Substitution energy and maximum atomic spin moment for a set of point defects in crystals that contain oxygen

I ran PBEsol calculations in ABINIT for 9 point defects in crystals that contain oxygen. The table gives the resulting substitution energy and maximum atomic spin moment for each of them.

<table>
<tr><th>crystal</th><th>crystal structure</th><th>defect</th><th>substitution energy (eV)</th><th>max. spin moment of an atom (μB)</th></tr>
<tr><td>AlBiO3</td><td>R3c</td><td>Hg-doped, cell of 40 atoms</td><td>9.284</td><td>0.15</td></tr>
<tr><td>Ba2ZrO4</td><td>I4/mmm</td><td>Sb-doped, cell of 35 atoms</td><td>7.024</td><td>0.25</td></tr>
<tr><td>Zn2SiO4</td><td>I-42d</td><td>In-doped, cell of 28 atoms</td><td>6.973</td><td>0.11</td></tr>
<tr><td>LiInO2</td><td>R-3m</td><td>As-doped, cell of 28 atoms</td><td>5.611</td><td>0.22</td></tr>
<tr><td>InGaZnO4</td><td>R3m</td><td>Cd-doped, cell of 28 atoms</td><td>3.851</td><td>0.18</td></tr>
<tr><td>Sc2GaInO6</td><td>R3</td><td>Pb-doped, cell of 40 atoms</td><td>3.370</td><td>0.21</td></tr>
<tr><td>Hf2SiSnO8</td><td>I-4m2</td><td>Y-doped, cell of 24 atoms</td><td>2.690</td><td>0.08</td></tr>
<tr><td>GaInO3</td><td>R32</td><td>Zn-doped, cell of 40 atoms</td><td>2.094</td><td>0.10</td></tr>
<tr><td>Li2TaSbO6</td><td>R3</td><td>Hf-doped, cell of 40 atoms</td><td>1.014</td><td>0.07</td></tr>
</table>

I see a tendency for maximum atomic spin moment and substitution energy to go up together, with some exceptions. Among the exceptions I count As-doped LiInO2 and Hg-doped AlBiO3. Here the crystal with the larger maximum atomic spin moment, As-doped LiInO2 (0.22 μB against 0.15 μB), has the lower substitution energy (5.611 eV against 9.284 eV). Another pair that breaks the pattern is Pb-doped Sc2GaInO6 and In-doped Zn2SiO4. Of the two, Pb-doped Sc2GaInO6 has the larger maximum atomic spin moment (0.21 μB against 0.11 μB), but its substitution energy of 3.370 eV is lower than the 6.973 eV found for In-doped Zn2SiO4. The substitution energy ranges from 1.014 eV for Hf-doped Li2TaSbO6 up to 9.284 eV for Hg-doped AlBiO3. The 3 crystals that contain gallium have a mean substitution energy of 3.105 eV. For the others the mean is 5.433 eV. The defect energies are for neutral defects, with atoms exchanged with the pure elements.